The minimum direct gaps of crystals of space group P4/mmm from calculation

Calculations with ABINIT at the PW91 level supply the minimum direct gaps of the 11 crystals of space group P4/mmm assembled in the table. Before these calculations, all structures were relaxed using PBEsol. Only the mean atomic mass is independent of the calculations, being determined by the formula alone.

\begin{tabular}{lrr}
\hline
crystal & minimum direct gap (eV) & mean atomic mass (u) \\
\hline
GaAlN2 & 2.2 & 31.18 \\
Ca2TiPbO6 & 1.6 & 43.12 \\
Sr2HfTiO6 & 2.2 & 49.76 \\
Ba2TiSnO6 & 2.1 & 53.72 \\
BaSr2Sn3O9 & 1.9 & 54.18 \\
HfTiSn2O6 & 1.2 & 55.98 \\
Ca2HfPbO6 & 1.6 & 56.18 \\
CsRbGe2Cl6 & 0.6 & 57.63 \\
CsTlGe2Cl6 & 0.6 & 69.53 \\
Rb2CdPbCl6 & 2.4 & 70.32 \\
Cs2CdPbCl6 & 2.4 & 79.81 \\
\hline
\end{tabular}

Within this table, the mean atomic mass and the minimum direct gap show no clear relation to each other.